This table gathers calculated values of the density of states near the Fermi level and work function for 13 films with (10-10) faces. All of them come from PBEsol calculations run in GPAW.

| crystal | crystal structure | film | DOS within 0.2 eV of the Fermi level (states/eV per atom) | work function (eV) |
|---|---|---|---|---|
| Mg(10-10) | hcp | 5.5 Å | 0.52 | 3.8 |
| CoPt(10-10) | R-3m | 5.4 Å | 1.22 | 5.1 |
| Ti3Be2Ga(10-10) | P-3m1 | 11.0 Å | 1.05 | 3.6 |
| YMg2(10-10) | P6_3/mmc | 10.4 Å | 1.14 | 3.4 |
| RuRe(10-10) | R-3m | 3.9 Å | 1.33 | 4.8 |
| Zn3In2(10-10) | – | 11 Å, In at the surface | 0.35 | 3.7 |
| Ag(10-10) | hcp | 9.9 Å | 0.29 | 4.5 |
| YSc2N3(10-10) | P-3m1 | 8.5 Å | 0.36 | 3.7 |
| BaTl2(10-10) | P6_3/mmc | 18.2 Å | 0.69 | 4.0 |
| ScAgGe(10-10) | – | 8 Å, Ag at the surface | 0.53 | 3.9 |
| TaN(10-10) | – | 8 Å, Ta at the surface | 0.41 | 4.0 |
| ZrTi2(10-10) | P6/mmm | 12.1 Å | 1.44 | 3.6 |
| Ti2O(10-10) | CdI2 type | 7.7 Å | 1.39 | 3.6 |

Of the crystals in the table, ZrTi2(10-10) has the highest density of states near the Fermi level, at 1.44 states/eV per atom, and Ag(10-10) the lowest density of states near the Fermi level, at 0.29 states/eV per atom. In this table, work function and density of states near the Fermi level show no clear relation to each other.